**Shear modulus, mean nearest-neighbour distance and maximum zone-centre phonon frequency without LO shift of crystals of three elements**

This memo covers 8 crystals of three elements. Their shear modulus, mean nearest-neighbour distance and maximum zone-centre phonon frequency without LO shift come from EAM calculations run in LAMMPS 22 Jul 2025 and are given in the table that follows.

| crystal | shear modulus (GPa) | mean nearest-neighbour distance (Å) | max. phonon at Γ, no LO shift (cm⁻¹) |
|---|---|---|---|
| Fe5Co4Ni (R-3m) | 63 | 2.454 | 286.25 |
| FeCoNi2 (R-3m) | 63 | 2.504 | 308.07 |
| Fe3Pd4Pt (I4/mmm) | 62 | 2.661 | 237.92 |
| Al3CoNi (R3m) | 61 | 2.490 | 356.17 |
| FeCo2Pt (C2/m) | 49 | 2.519 | 284.55 |
| Fe2Co2Pt (R3m) | 45 | 2.524 | 284.91 |
| CoCuAg (P2_1/m) | 39 | 2.569 | 255.72 |
| TaAl10W (P312) | 19 | 2.855 | 284.86 |

- The 3 crystals that contain nickel have a mean shear modulus of 62 GPa. The others average 43 GPa.
- The table shows an inverse tendency between mean nearest-neighbour distance and shear modulus. A larger mean nearest-neighbour distance mostly comes with a lower shear modulus.
- When Fe3Pd4Pt and FeCo2Pt are compared, the tendency is reversed: Fe3Pd4Pt has the larger mean nearest-neighbour distance, 2.661 Å against 2.519 Å, yet its shear modulus is higher, 62 GPa against 49 GPa.